The following entries cover 8 crystals that contain chromium. Their band gap and maximum atomic spin moment are calculated values, obtained with LDA in CP2K. The crystal structures had previously been relaxed with rVV10.

| crystal | band gap (eV) | max. spin moment of an atom (μB) |
|---|---|---|
| CrAlCl2O2 (Pmm2) | 0.8 | 3.06 |
| CrI3 (R-3) | 0.8 | 3.43 |
| CrCl3 (R-3) | 1.3 | 3.16 |
| CrTe2 (CdI2 type) | 0.0 | 3.18 |
| CrTe2 (P-3m1) | 0.0 | 3.17 |
| CrCoTe2 (P-4m2) | 0.0 | 0.00 |
| CrBr3 (R-3) | 1.1 | 3.27 |
| CrCl3 (P3_212) | 1.4 | 3.15 |

Sorting the crystals by band gap leaves the maximum atomic spin moment without any clear pattern. In the series CrCl3 (R-3) 3.16 μB, CrBr3 3.27 μB, CrI3 3.43 μB, only one element changes, moving down a group, and the maximum atomic spin moment rises at each step.